## Results for point defects in crystals that contain tantalum: change in volume per atom and distance to the site's neighbours

Calculations with PET-OMAD-S+D3(BJ) in UPET 0.3.1 give the change in volume per atom and distance to the site's neighbours listed below for 7 point defects in crystals that contain tantalum.

| crystal | crystal structure | defect | change in volume (%) | mean distance to neighbours (Å) |
|---|---|---|---|---|
| K3TaO8 | I-42m | Rb-doped, cell of 24 atoms | 2.465 | 2.75 |
| Ta2NbVC2 | P3m1 | 16.7% Ti | 0.585 | 2.10 |
| TaP | I4_1md | As-doped, cell of 36 atoms | 0.576 | 2.54 |
| TaNbP2 | Cm | 25% Ti | −0.479 | 2.46 |
| TaNb2P3 | C2 | 8.33% Mo | −0.541 | 2.46 |
| KNaTa2O6 | P4/mmm | W-doped, cell of 30 atoms | −0.779 | 1.93 |
| Ta2O5 | C2/c | Cu-doped, cell of 42 atoms | −1.543 | 1.92 |

The largest change in volume per atom in the table belongs to Rb-doped K3TaO8, at 2.465 %, and the smallest to Cu-doped Ta2O5, at −1.543 %. The table shows a tendency for the distance to the site's neighbours to be larger in crystals whose change in volume per atom is larger. One exception concerns Ta2NbVC2 with 16.7% Ti and TaNbP2 with 25% Ti. The change in volume per atom is larger for Ta2NbVC2 with 16.7% Ti (0.585 %) than for TaNbP2 with 25% Ti (−0.479 %), while the distance to the site's neighbours of Ta2NbVC2 with 16.7% Ti, at 2.10 Å, is smaller than that of TaNbP2 with 25% Ti, at 2.46 Å. For Ta2NbVC2 with 16.7% Ti and As-doped TaP, the change in volume per atom is nearly equal (0.585 % and 0.576 %), while the distance to the site's neighbours differs markedly (2.10 Å and 2.54 Å).